The table below lists the density of states near the Fermi level and work function of 10 films that contain platinum, all calculated with WC in SIESTA 5.4.2. The crystal structures were relaxed beforehand with PBE.

```
crystal        crystal structure    film  DOS within 0.2 eV of the Fermi level (states/eV per atom)  work function (eV)
Pt2SiGe(100)              Pmn2_1   5.5 Å                                                      0.451                 4.8
PtSb(10-10)            NiAs type  14.6 Å                                                      0.560                 4.5
MgPtO2(11-20)               R-3m   5.9 Å                                                      1.062                 4.6
PtTe(11-20)                 R-3m   4.0 Å                                                      0.703                 4.6
Fe2NiPt(110)                Pmmm   4.3 Å                                                      1.100                 4.8
PdPtGe2(010)              Pmc2_1   6.3 Å                                                      0.525                 4.8
CuPt3(110)                  Pmmm   4.5 Å                                                      1.503                 5.7
Pd3Pt2(100)                 C2/m   4.0 Å                                                      1.865                 5.2
PtSn4(001)                  Ccce  13.1 Å                                                      0.488                 4.2
Pt2Rh(0001)            CdI2 type  20.4 Å                                                      1.955                 5.6
```

At the top of the range, the density of states near the Fermi level of Pt2Rh(0001) is highest, at 1.955 states/eV per atom. At the bottom sits Pt2SiGe(100), with 0.451 states/eV per atom. As a rule, though not without exceptions, a crystal with a higher density of states near the Fermi level in this table also has a larger work function. An exception to this trend shows up with PtSb(10-10) and Pt2SiGe(100). Although PtSb(10-10) has the higher density of states near the Fermi level of the two (0.560 states/eV per atom against 0.451 states/eV per atom), its work function is smaller, at 4.5 eV against 4.8 eV.